### Densities of states near the Fermi level in a set of crystals that contain silver

The table below lists the densities of states near the Fermi level of 14 crystals that contain silver, as calculated with LDA in GPAW. The mean atomic mass is obtained from the formula, not from the computational results.

```
crystal     structure  DOS within 0.2 eV of the Fermi level (states/eV per atom)  mean atomic mass (u)
MgCdAg2       Heusler                                                       0.25                 88.11
ZrZnAg2       Heusler                                                       0.34                 93.09
TiAgPt2         P-6m2                                                       0.76                136.47
HfAg3C          Pm-3m                                                       0.93                102.82
AgMo           P4/nmm                                                       0.74                101.91
Li2AgSn       Heusler                                                       0.27                 60.12
NaAg2Au2P4      P-3m1                                                       0.40                 84.06
Ag2F        CdI2 type                                                       0.12                 78.25
InAg2             R3m                                                       0.30                110.19
Li2AgPb         F-43m                                                       0.25                 82.24
TaAg           P4/nmm                                                       0.81                144.41
LiAg3            Cmmm                                                       0.30                 82.64
Li2AlAg       Heusler                                                       0.29                 37.18
NaAg2          P6/mmm                                                       0.26                 79.58
```

At the upper end of the range of densities of states near the Fermi level stands HfAg3C with 0.93 states/eV per atom, and at the lower end Ag2F with 0.12 states/eV per atom. As a rule, those crystals whose mean atomic mass is higher also have a density of states near the Fermi level that is higher. Not every crystal fits. MgCdAg2 has a higher mean atomic mass than Li2AlAg (88.11 u against 37.18 u), but a lower density of states near the Fermi level (0.25 states/eV per atom against 0.29 states/eV per atom). InAg2 and NaAg2Au2P4 also run against the tendency: the mean atomic mass is higher for InAg2, at 110.19 u compared with 84.06 u, while the density of states near the Fermi level of InAg2, 0.30 states/eV per atom, is lower than that of NaAg2Au2P4, 0.40 states/eV per atom.